Below are net spin moment per atom and density of states near the Fermi level for 12 crystals of four elements. The values come from r2SCAN calculations run in VASP 6.6.1. Before these calculations, all structures had been relaxed with PBEsol. No calculation went into the mean atomic mass. It is taken from the formula.

```
crystal	structure	net moment per atom (μB)	DOS within 0.2 eV of the Fermi level (states/eV per atom)	mean atomic mass (u)
CrWCN	I-4m2	0.6	0.48	65
GaIn2FeTe6	P-6m2	0.3	0.44	112
La2TiGaO6	P4/mmm	0.1	0.27	49
MnNiRhSn	F-43m	1.2	0.69	84
Ta4CoRuMo2	R-3m	0.2	0.33	134
CoNiPtRu	Pmm2	0.4	1.04	103
MnCr4FeB4	P4/m	0.5	0.56	36
Fe2CoNi2Pt3	Cmmm	1.4	0.40	109
Fe4Co2NiPd	P4mm	2.1	0.61	63
La2ScRuO6	P4/mmm	0.1	0.20	52
Ba2TiMnSe6	P-3m1	0.3	0.27	85
CrCdTeS	P3m1	1.0	0.39	81
```

Averaged over the 4 crystals that contain nickel, the net spin moment per atom comes to 1.3 μB. Over the others it comes to 0.4 μB. Net spin moment per atom and density of states near the Fermi level tend to rise together. A larger net spin moment per atom usually comes with a higher density of states near the Fermi level. Fe2CoNi2Pt3 and CoNiPtRu go against this. Fe2CoNi2Pt3 has the larger net spin moment per atom (1.4 μB against 0.4 μB), yet its density of states near the Fermi level is lower: 0.40 states/eV per atom against 1.04 states/eV per atom.

Whether every one of these crystals can be made is not shown by such calculations. Some are known only on paper.